We calculated the density and volume per atom of 10 crystals of space group Cmmm with PBE in VASP. The table gives the values. The mean atomic mass in the table was not a result of the calculations but followed from the formula of each crystal.

| crystal | density (g/cm³) | volume per atom (Å³) | mean atomic mass (u) |
|---|---|---|---|
| AlNi | 5.9 | 12.10 | 43 |
| Sb3Se | 7.1 | 25.99 | 111 |
| HgSi4 | 5.4 | 19.27 | 63 |
| GaIn3SbN | 5.1 | 29.61 | 92 |
| Al4GaRu2 | 3.9 | 23.34 | 54 |
| MgZrH4 | 4.0 | 8.37 | 20 |
| LiTa3O4 | 10.3 | 12.32 | 77 |
| H | 0.1 | 14.22 | 1 |
| ScAl3 | 2.9 | 18.07 | 31 |
| GeSn3Se4 | 5.8 | 26.56 | 93 |

Across the table, the volume per atom was generally larger for crystals whose mean atomic mass was higher. Against this tendency, AlNi had a higher mean atomic mass than H (43 u against 1 u) but a volume per atom that was smaller (12.10 Å³ against 14.22 Å³). The volume per atom ranged from 8.37 Å³ for MgZrH4 to 29.61 Å³ for GaIn3SbN, so these two crystals had the smallest and the largest volume per atom in the set.